# Density of states near the Fermi level and volume per atom of crystals of two elements

Listed: density of states near the Fermi level and volume per atom of 9 crystals of two elements, computed with PBEsol in ABINIT. Mean atomic masses are taken from the formulas, not from the calculations.

```
crystal     structure  DOS within 0.2 eV of the Fermi level (states/eV per atom)  mean atomic mass (u)  volume per atom (Å³)
SnPb7            P3m1                                                        0.3                196.14                  40.5
W2C         CdI2 type                                                        0.5                126.56                  12.4
Ag6Mo           Fm-3m                                                        0.5                106.17                  18.6
ZnAg           P4/mmm                                                        0.2                 86.62                  15.1
Al2Au    antifluorite                                                        0.3                 83.64                  18.0
Zr3O           P6_322                                                        0.7                 72.42                  17.4
Ni3N           P6_322                                                        0.6                 47.52                   9.5
NiCl        rock salt                                                        0.8                 47.07                  14.3
Si5C3           P-4m2                                                        0.2                 22.06                  12.1
```

The density of states near the Fermi level and the mean atomic mass vary independently of each other in this set, as far as can be seen.